Below are 10 point defects in crystals that contain zinc with their gap between filled and empty levels and defect formation energy, as calculated using Quantum ESPRESSO with PBEsol.

```
crystal     crystal structure                                             defect  gap between filled and empty levels (eV)  defect formation energy (eV)
Zn2Al3GaO8                 Cm  Al-on-Zn antisite (site 1 of 2), cell of 28 atoms                                      0.00                         -1.91
ZnCu2SiSe4                I-4  Zn-on-Cu antisite (site 2 of 2), cell of 32 atoms                                      0.00                          0.57
ZnCdSiO4           I2_12_12_1                Si-on-Cd antisite, cell of 28 atoms                                      0.57                          0.65
HgZnTe2                 P-4m2                       Zn vacancy, cell of 31 atoms                                      0.00                          1.83
Mg6ZnCdO8                P2/m                   H interstitial, cell of 33 atoms                                      0.00                          2.09
ZnSiN2                   P3m1                  Cu interstitial, cell of 37 atoms                                      0.13                          2.17
ZnBeSe2                  P3m1                       Zn vacancy, cell of 35 atoms                                      0.00                          2.82
Zn2TeSe                    Pm         Te vacancy (site 1 of 3), cell of 23 atoms                                      0.83                          3.11
Zn2GaCuS4               I-42m                        S vacancy, cell of 31 atoms                                      1.21                          3.27
Zn5SeS4                   R3m          S vacancy (site 4 of 4), cell of 29 atoms                                      1.42                          3.78
```

Defect formation energy and gap between filled and empty levels tend to rise together here, with some exceptions. One exception: the Zn vacancy in ZnBeSe2 has the higher defect formation energy (2.82 eV against 0.65 eV for the Si-on-Cd antisite in ZnCdSiO4), yet its gap between filled and empty levels (0.00 eV) is smaller than that of the Si-on-Cd antisite in ZnCdSiO4 (0.57 eV).

Each defect is neutral, and its energy is given for atoms exchanged with the pure elements.